**Crystals that contain aluminium: band gap and formation energy**

Quantum ESPRESSO calculations with PBE gave the band gap and formation energy of the 8 crystals that contain aluminium in the table. The mean atomic mass follows directly from each formula and is not an output of the calculations.

```
crystal	structure	mean atomic mass (u)	band gap (eV)	formation energy (eV/atom)
Al3BN4	Pm	18.5	4.18	-1.16
Al6As2C3	R-3m	31.6	0.00	-0.04
Sc6AlInN8	P2/m	32.7	0.60	-1.50
YScAlInN4	P2/m	41.5	1.53	-1.01
Al3SbAsP3	Pmm2	46.3	0.00	-0.25
Ti2NbAl3Co2	Pmm2	48.4	0.00	-0.34
NbAl	R-3m	59.9	0.00	-0.10
Al2Ga5InAs8	Cm	69.8	0.19	-0.35
```

Averaged over the 3 crystals that contain nitrogen, the band gap is 2.10 eV, against 0.04 eV for the rest. Crystals with a larger band gap tend to have a lower formation energy. Not every pair fits. Although the band gap of Al3BN4 is larger than that of Sc6AlInN8 (4.18 eV, 0.60 eV), its formation energy, -1.16 eV/atom, is higher than the -1.50 eV/atom of Sc6AlInN8.